The table below lists the gap between filled and empty levels and maximum atomic spin moment of 9 point defects in crystals that contain scandium. All values were calculated with PBE in CP2K. Before these calculations, the structures had been relaxed with a different method, r2SCAN.

\begin{tabular}{lrrrr}
\hline
crystal & crystal structure & defect & gap between filled and empty levels (eV) & max. spin moment of an atom (μB) \\
\hline
Sc2GaIn2N5 & Cm & N interstitial, cell of 31 atoms & 0.475 & 0.385 \\
ScInN2 & P3m1 & C-doped, cell of 36 atoms & 0.402 & 0.642 \\
Sc2GaInN4 & P3m1 & Sc vacancy (site 2 of 2), cell of 31 atoms & 0.286 & 0.866 \\
ScTaSi2O8 & I-4m2 & Sb-doped, cell of 36 atoms & 0.240 & 0.617 \\
ScGaO3 & Cm & Hg-doped, cell of 30 atoms & 0.174 & 0.212 \\
Sc2AlGaO6 & Cm & Cl-doped, cell of 40 atoms & 0.077 & 0.468 \\
Sc2SO2 & P6\_3/mmc & Sc vacancy, cell of 29 atoms & 0.000 & 0.195 \\
Sc2MnSe4 & spinel & Sc vacancy, cell of 27 atoms & 0.000 & 4.552 \\
Sc2InN3 & C2/m & 8.33\% C & 0.000 & 0.442 \\
\hline
\end{tabular}

Among the crystals, 4 contain indium. Their mean gap between filled and empty levels is 0.291 eV, compared with 0.098 eV for the remaining ones. There is no clear connection here between the gap between filled and empty levels and the maximum atomic spin moment.